Shear modulus, bulk modulus and mean nearest-neighbour distance of crystals that contain zirconium: calculated values

Below, 8 crystals that contain zirconium are listed together with their shear modulus, bulk modulus and mean nearest-neighbour distance, which were obtained from r2SCAN calculations in the unnamed plane-wave code. The values of mean atomic mass were obtained from the formula, not from the calculations.

```
crystal        structure  shear modulus (GPa)  bulk modulus (GPa)  mean nearest-neighbour distance (Å)  mean atomic mass (u)
ZrMnIrGe           F-43m                   86              211.32                               2.6822                102.75
Zr3Te2S              R32                   63              109.31                               2.8159                 93.49
ZrHf3C4            Pm-3m                  189              242.03                               2.3291                 84.34
Zr3TiNi4Ge4        P-43m                   89              151.04                               2.4915                 70.57
Zr3HfC4            Pm-3m                  178              234.60                               2.3468                 62.53
ZrHf2SnO8             Cm                   47              186.41                               2.0547                 57.91
ZrC          zinc blende                   41              152.30                               2.2033                 51.62
MgZr2BrN3         P4/mmm                   71              147.78                               2.2391                 46.95
```

Of all entries, Zr3Te2S has the largest mean nearest-neighbour distance, at 2.8159 Å, while ZrHf2SnO8 has the smallest, at 2.0547 Å. A tendency is seen for the mean atomic mass to rise with the mean nearest-neighbour distance: a larger mean nearest-neighbour distance mostly goes with a higher mean atomic mass. One exception is given by MgZr2BrN3, whose mean nearest-neighbour distance (2.2391 Å) is larger than that of ZrHf2SnO8 (2.0547 Å) while its mean atomic mass (46.95 u) is lower than that of ZrHf2SnO8 (57.91 u).